**Calculated longitudinal speed of sound, elastic constant C13 and density for crystals of four elements**

PET-OMAD-S calculations with UPET were performed for 14 crystals of four elements, and the resulting longitudinal speed of sound, elastic constant C13 and density are given in the table. Unlike the other quantities, the mean atomic mass is fixed by the chemical formula and requires no calculation.

```
crystal            mean atomic mass (u)  longitudinal speed of sound (km/s)  C13 (GPa)  density (g/cm³)
Mg4Te2SeS (R3m)                      58                                 4.2       27.1              3.4
Al2InSbAs2 (P3m1)                    73                                 4.4       31.9              4.6
ZnAlInSe4 (I-4)                      75                                 3.6       25.1              5.0
YAl2In2N5 (I-4m2)                    44                                 6.4      114.9              5.4
TiNbAlC (P-6m2)                      45                                 7.3       81.9              5.4
ScAl2InN4 (R-3m)                     34                                 8.5       78.3              5.6
YScGaN3 (P3m1)                       41                                 6.9       92.6              5.9
Si2Ge3SnN8 (R-3m)                    36                                 8.8       99.1              6.0
Cd3Hg3SeS5 (P3m1)                    98                                 3.5       41.9              6.4
La2ZnNiSe6 (R-3)                     88                                 3.7       52.0              6.7
Ti3Ta2Nb2N7 (R3m)                    56                                 7.0      243.0              9.4
Zr2HfTaN4 (P3m1)                     75                                 6.4      149.4             11.0
Hf6NbC4N3 (R3m)                      90                                 6.0      160.8             12.7
Ta3VC2N2 (P3m1)                      81                                 6.4      167.5             12.9
```

As a general tendency, crystals whose mean atomic mass is higher have a lower longitudinal speed of sound. One counterexample is found in Ta3VC2N2, whose mean atomic mass is higher than that of Mg4Te2SeS (81 u against 58 u) while its longitudinal speed of sound is higher (6.4 km/s against 4.2 km/s).